### Films with (0001) faces: surface energy and mean nearest-neighbour distance

We take 11 films with (0001) faces and compare their surface energy and mean nearest-neighbour distance, calculated with PBE using VASP.

| crystal | crystal structure | film | surface energy (J/m²) | mean nearest-neighbour distance (Å) |
|---|---|---|---|---|
| B6P(0001) | R-3m | 7.9 Å | 2.80 | 1.73 |
| Fe3Ni2(0001) | R-3m | 12.3 Å | 2.22 | 2.38 |
| Fe2Ni9Pt(0001) | P-3m1 | 12.4 Å | 2.09 | 2.50 |
| Al3Pd2(0001) | P-3m1 | 15.7 Å | 1.45 | 2.56 |
| Y2O3(0001) | R-3c | 5.1 Å | 1.26 | 2.11 |
| MgO(0001) | P6_3/mmc | 8.5 Å | 0.79 | 2.03 |
| Mg3Au(0001) | P-3c1 | 8.6 Å | 0.78 | 2.79 |
| Ag(0001) | R-3m | 4.9 Å | 0.72 | 2.91 |
| CaMg2Bi2(0001) | P-3m1 | 7.6 Å | 0.48 | 2.95 |
| EuCd2As2(0001) | P-3m1 | 14.5 Å | 0.41 | 2.79 |
| Te(0001) | P3_121 | 10.0 Å | 0.34 | 2.81 |

As the mean nearest-neighbour distance goes up, the surface energy mostly goes down. Take Fe2Ni9Pt(0001) and MgO(0001): the mean nearest-neighbour distance is larger for Fe2Ni9Pt(0001) (2.50 Å against 2.03 Å), but the surface energy is higher (2.09 J/m² against 0.79 J/m²). B6P(0001) has the highest surface energy in the table, 2.80 J/m², while Te(0001) has the lowest, 0.34 J/m². The 3 crystals that contain magnesium have a mean surface energy of 0.68 J/m². For the others it is 1.41 J/m².